Listed below are 10 films that contain tellurium with their electron affinity, ionisation energy and minimum direct gap. The values were calculated in CP2K at the PBE level. Before these calculations, all structures had been relaxed with PBEsol.

| crystal | crystal structure | film | electron affinity (eV) | ionisation energy (eV) | minimum direct gap (eV) |
|---|---|---|---|---|---|
| GeSnTe2(11-20) | R3m | 4.3 Å | 3.66 | 4.0 | 0.5 |
| PdPtTe4(001) | P2_1/c | 6.6 Å | 4.08 | 4.3 | 0.4 |
| TlBiTe2(11-20) | R-3m | 9.0 Å | 3.78 | 4.4 | 0.9 |
| SnPbTeSe(11-20) | R3m | 4.4 Å | 3.50 | 4.6 | 1.2 |
| CaMgTe2(11-20) | P3m1 | 4.7 Å | 2.67 | 4.9 | 2.5 |
| Sc2TeSeO(11-20) | R3m | 5.5 Å | 3.67 | 5.0 | 1.4 |
| HgCdTe2(11-20) | P3m1 | 9.2 Å | 3.89 | 5.1 | 1.3 |
| Zn5Te4Se(100) | I-4 | 14.2 Å | 3.94 | 5.2 | 1.2 |
| Zn5Te3Se2(11-20) | R3m | 4.2 Å | 3.02 | 5.4 | 2.4 |
| Zn2TeS(11-20) | P3m1 | 6.1 Å | 3.42 | 5.6 | 2.2 |

The calculated minimum direct gap was largest for CaMgTe2(11-20) (2.5 eV) and smallest for PdPtTe4(001) (0.4 eV). Crystals with a larger electron affinity mostly had a smaller minimum direct gap. HgCdTe2(11-20) and GeSnTe2(11-20) went against this. With an electron affinity of 3.89 eV, HgCdTe2(11-20) exceeded GeSnTe2(11-20), at 3.66 eV, yet the minimum direct gap of HgCdTe2(11-20) was 1.3 eV and thus larger than the 0.5 eV of GeSnTe2(11-20). The 3 crystals that contain zinc had a mean minimum direct gap of 1.9 eV, the others one of 1.2 eV. Similar electron affinities did not mean similar minimum direct gaps. GeSnTe2(11-20) and Sc2TeSeO(11-20) had electron affinities of 3.66 eV and 3.67 eV but minimum direct gaps of 0.5 eV and 1.4 eV.